## Crystals with the spinel structure that contain selenium: longitudinal speed of sound and lattice parameter a

This data set contains 6 crystals with the spinel structure that contain selenium. For each, VASP with PBE provides the calculated longitudinal speed of sound and lattice parameter a.

```
crystal   longitudinal speed of sound (km/s)    a (Å)
Y2CdSe4                                3.932  11.8015
In2CdSe4                               3.601  11.5754
HgAl2Se4                               4.081  11.0003
Al2CdSe4                               4.490  10.9640
Cr2CdSe4                               4.257  10.8666
ZnAl2Se4                               4.886  10.6944
```

The longitudinal speed of sound and the lattice parameter a tend to move in opposite directions: a higher longitudinal speed of sound usually comes with a smaller lattice parameter a. Y2CdSe4 breaks the pattern relative to In2CdSe4. Its longitudinal speed of sound is higher (3.932 km/s against 3.601 km/s), while its lattice parameter a is larger (11.8015 Å against 11.5754 Å). At 4.886 km/s, the longitudinal speed of sound of ZnAl2Se4 is the highest in the table. In2CdSe4 sits at the other end with 3.601 km/s.